The table below collects the calculated densities of states near the Fermi level of 8 crystals of space group P-6m2, obtained with WC in GPAW 26.7.0. The crystal structures had been relaxed with r2SCAN before these calculations. The mean atomic mass is given by the chemical formula alone and was not calculated.

```
crystal    mean atomic mass (u)  DOS within 0.2 eV of the Fermi level (states/eV per atom)
NbIr6Mo                     168                                                      0.484
NbRh6Mo                     101                                                      0.724
Zn3TlAs2P                    83                                                      0.466
NbCo6Mo                      68                                                      0.991
Sc2TlP3                      65                                                      0.307
Zn3AlAs2P                    58                                                      0.340
In2CdSnO6                    56                                                      0.094
ZnSiN2                       30                                                      0.274
```

Broadly, the mean atomic mass and the density of states near the Fermi level move in the same direction: the higher the one, the higher the other, with some exceptions. An exception appears with NbIr6Mo and NbCo6Mo. Although NbIr6Mo has the higher mean atomic mass (168 u against 68 u), its density of states near the Fermi level of 0.484 states/eV per atom is lower than the 0.991 states/eV per atom of NbCo6Mo. Among the 3 crystals that contain niobium, the mean density of states near the Fermi level is 0.733 states/eV per atom, compared with 0.296 states/eV per atom for the remaining ones.